The formation energy and mean nearest-neighbour distance in this table belong to 6 crystals of space group F-43m and result from calculations with PET-OMat-S in UPET 0.3.1.

```
crystal     formation energy (eV/atom)  mean nearest-neighbour distance (Å)
ZnCr4CuSe8                       −0.54                                 2.46
SrTiCuH6                         −0.06                                 1.93
CaTiCuH6                         −0.06                                 1.88
ZnAg2Ge                           0.13                                 2.84
BaTiCuH6                         −0.04                                 1.99
CaMgCo4S8                        −0.66                                 2.32
```

The formation energy and the mean nearest-neighbour distance show no clear relation in this table. The formation energy is highest for ZnAg2Ge, at 0.13 eV/atom, and lowest for CaMgCo4S8, at −0.66 eV/atom.